Using tblite at the GFN1-xTB level, we computed the density and mean nearest-neighbour distance of 8 crystals that contain tin. The table collects these results. No calculation is behind the mean atomic mass. The formula of each crystal determines it.

| crystal | structure | density (g/cm³) | mean atomic mass (u) | mean nearest-neighbour distance (Å) |
|---|---|---|---|---|
| SiGe3Sn2 | Cm | 5.1 | 81 | 2.4935 |
| Si2SnN4 | Pm | 4.7 | 33 | 1.7796 |
| Ge2Sn | P3m1 | 5.4 | 88 | 2.5483 |
| Ge5Sn | I-4m2 | 5.2 | 80 | 2.5204 |
| Si4Sn | I-4m2 | 3.2 | 46 | 2.4453 |
| Si5Sn | P-6m2 | 3.1 | 43 | 2.4344 |
| Si7Sn | Pmm2 | 2.9 | 39 | 2.4236 |
| Si3Ge3Sn2 | P3m1 | 4.5 | 67 | 2.5018 |

Compare the mean atomic mass with the mean nearest-neighbour distance: where one is higher, the other is usually larger too. SiGe3Sn2 and Ge5Sn go against this. The mean atomic mass is higher for SiGe3Sn2 (81 u) than for Ge5Sn (80 u), whereas the mean nearest-neighbour distance of SiGe3Sn2, 2.4935 Å, is smaller than that of Ge5Sn, 2.5204 Å. Of the crystals in the table, Ge2Sn has the largest mean nearest-neighbour distance, 2.5483 Å, and Si2SnN4 has the smallest, 1.7796 Å.